# Computed mean nearest-neighbour distance, maximum atomic spin moment and formation energy for crystals of space group Cmmm

This memo reports the mean nearest-neighbour distance, maximum atomic spin moment and formation energy of 16 crystals of space group Cmmm. All values were calculated with PBE using VASP.

| crystal | mean nearest-neighbour distance (Å) | max. spin moment of an atom (μB) | formation energy (eV/atom) |
|---|---|---|---|
| CoNi2Ru | 2.51 | 1.81 | 0.12 |
| Fe4PdRu | 2.47 | 2.73 | 0.11 |
| CdFe4PbB4 | 2.11 | 1.16 | 0.00 |
| Fe5Ni3 | 2.43 | 2.68 | 0.00 |
| Fe3CoNi2Sn6 | 2.63 | 2.06 | -0.10 |
| FeCo5Pt6 | 2.66 | 2.98 | -0.11 |
| Fe5NiPt2 | 2.60 | 2.76 | -0.12 |
| V2Se5 | 2.40 | 0.77 | -0.29 |
| NbFeS4 | 2.30 | 1.21 | -0.55 |
| BaMn2O3 | 2.09 | 3.54 | -1.78 |
| Nb2IrRuO8 | 2.02 | 0.62 | -1.78 |
| MnMoO4 | 1.96 | 3.47 | -1.83 |
| VMnO4 | 1.91 | 2.82 | -2.05 |
| MoSiO4 | 1.83 | 0.78 | -2.19 |
| MgMnF4 | 2.04 | 4.58 | -2.95 |
| HfTiTa2O8 | 2.03 | 0.72 | -2.95 |

A tendency is apparent: where the mean nearest-neighbour distance is larger, the formation energy is usually higher as well. One exception is FeCo5Pt6, compared with Fe4PdRu. Although the mean nearest-neighbour distance of FeCo5Pt6 is larger (2.66 Å against 2.47 Å), its formation energy (-0.11 eV/atom) is lower than that of Fe4PdRu (0.11 eV/atom). Another case of this kind is found in Fe5NiPt2 and CdFe4PbB4. The mean nearest-neighbour distance of Fe5NiPt2, 2.60 Å, is larger than that of CdFe4PbB4, 2.11 Å. Nevertheless, the formation energy of Fe5NiPt2 (-0.12 eV/atom) is lower than that of CdFe4PbB4 (0.00 eV/atom). Of the crystals in the table, FeCo5Pt6 has the largest mean nearest-neighbour distance, at 2.66 Å, and MoSiO4 has the smallest, at 1.83 Å.